My calculations with r2SCAN in VASP 6.6.1 gave the mean nearest-neighbour distance and density of states near the Fermi level of the 14 crystals that contain nitrogen shown in the table. The mean atomic mass in the table is not a result of my calculations. It follows directly from the formula of each crystal.

| crystal | structure | mean atomic mass (u) | mean nearest-neighbour distance (Å) | DOS within 0.2 eV of the Fermi level (states/eV per atom) |
|---|---|---|---|---|
| WMoN2 | P-3m1 | 77.0 | 2.18 | 0.43 |
| Hf2NbCN2 | P-3m1 | 81.7 | 2.26 | 0.29 |
| VW3MoC4N | Cm | 76.0 | 2.16 | 0.15 |
| VW2CN2 | Amm2 | 76.4 | 2.14 | 0.34 |
| TaW2N3 | P-6m2 | 98.4 | 2.20 | 0.44 |
| Nb2MoN3 | P-3m1 | 54.0 | 2.18 | 0.51 |
| Hf2TiC2N | P3m1 | 73.8 | 2.23 | 0.20 |
| Zr2TiNbN2 | Amm2 | 58.5 | 2.15 | 0.43 |
| TaVN2 | Amm2 | 65.0 | 2.11 | 0.08 |
| HfNb3N4 | C2/m | 64.2 | 2.21 | 0.34 |
| Zr2MoN | P6_3/mmc | 73.1 | 2.45 | 0.96 |
| ZrNb2N3 | Immm | 53.2 | 2.20 | 0.33 |
| TiAl3N4 | P-43m | 23.1 | 1.91 | 0.49 |
| ZrTi2Mo2N5 | C2/m | 44.9 | 2.08 | 0.43 |

The mean atomic mass and the density of states near the Fermi level do not seem to be related in any clear way here. Although the mean atomic mass of Hf2TiC2N (73.8 u) hardly differs from that of Zr2MoN (73.1 u), the density of states near the Fermi level is 0.20 states/eV per atom in one case and 0.96 states/eV per atom in the other.